The table below lists the minimum direct gaps of 16 crystals that contain nitrogen, calculated at the PBE+D3(BJ) level with VASP. Prior to these calculations, all structures were relaxed with PBE. The column of mean atomic masses is derived from the formulas and is not a result of the calculations.

| crystal | minimum direct gap (eV) | mean atomic mass (u) |
|---|---|---|
| AlNO4 (P3_221) | 5.422 | 17.5 |
| B5P3N2 (Imm2) | 0.733 | 17.5 |
| Si3N4 (I-43d) | 4.210 | 20.0 |
| Si3N4 (P6_3/m) | 4.441 | 20.0 |
| AlN (zinc blende) | 3.936 | 20.5 |
| Al3PN2 (Cmc2_1) | 2.610 | 23.3 |
| Si3Ge3N8 (Pm) | 3.011 | 29.6 |
| GaAlN2 (Cm) | 2.754 | 31.2 |
| Al2Ga3N5 (I-4m2) | 2.289 | 33.3 |
| Al2InN3 (P-3m1) | 2.684 | 35.1 |
| Ge2N2O (Cmc2_1) | 2.631 | 37.9 |
| Ge3N4 (P6_3/m) | 1.863 | 39.1 |
| GaN (wurtzite) | 1.716 | 41.9 |
| AlGaIn2N4 (P3m1) | 0.411 | 47.8 |
| AlIn2N3 (Cmc2_1) | 0.515 | 49.8 |
| GeSn5N8 (Pm) | 0.162 | 55.6 |

Across the table, the minimum direct gap generally runs opposite to the mean atomic mass: where the mean atomic mass is higher, the minimum direct gap is usually smaller. Not all pairs follow the trend. For GaAlN2, the mean atomic mass is higher than for B5P3N2 (31.2 u against 17.5 u), while the minimum direct gap of GaAlN2 (2.754 eV) is larger than that of B5P3N2 (0.733 eV). The largest minimum direct gap in the table is found for AlNO4, at 5.422 eV, and the smallest for GeSn5N8, at 0.162 eV. Averaged over the 3 crystals that contain silicon, the minimum direct gap is 3.887 eV, compared with 2.133 eV for the others.